### Films that contain sulfur: surface energy and mean nearest-neighbour distance

The table lists the surface energy and mean nearest-neighbour distance of 8 films that contain sulfur. All values were calculated with PET-OMAD-S in UPET.

| crystal | crystal structure | film | surface energy (J/m²) | mean nearest-neighbour distance (Å) |
|---|---|---|---|---|
| La2SO6(001) | C2/c | 12.1 Å | 0.5 | 1.851 |
| Be4CdSe2S3(11-20) | R3m | 5.4 Å | 0.5 | 2.108 |
| CuSiAsS(11-20) | R3m | 9.4 Å | 0.6 | 2.212 |
| LiGaS2(010) | Pna2_1 | 15.8 Å | 0.5 | 2.277 |
| Mg2Zn2Te3S(010) | Cm | 6.4 Å | 0.3 | 2.481 |
| Na2S(010) | Pnma | 4.3 Å | 0.4 | 2.628 |
| SnSb2Te2S2(10-11) | R-3m | 10.6 Å | 0.2 | 2.680 |
| SrS(001) | rock salt | 17.9 Å | 0.4 | 2.961 |

In this table, the mean nearest-neighbour distance mostly falls as the surface energy rises. A few crystals may depart from this. The trend does not hold for CuSiAsS(11-20) and La2SO6(001). CuSiAsS(11-20) has a higher surface energy than La2SO6(001) (0.6 J/m² and 0.5 J/m²). Its mean nearest-neighbour distance of 2.212 Å is still larger than the 1.851 Å of La2SO6(001).